For 9 crystals of space group P2 that contain oxygen, the table gives the lattice parameter a and lattice parameter b obtained from PBE calculations in GPAW 26.7.0.

```
crystal	a (Å)	b (Å)
ZrSiO4	6.125	5.6316
SnSiO4	5.856	5.1488
HfSiSnO6	5.640	6.3712
ZrHfGe2O8	5.483	5.5073
ZrSiGeO6	5.379	6.1781
ZrHfSi2O8	5.325	5.3839
MgCdW2O8	4.898	5.8845
TiSiCO6	4.794	5.5770
HfSiGe2O8	4.555	5.3243
```

For these crystals, knowing the lattice parameter b says little about the lattice parameter a.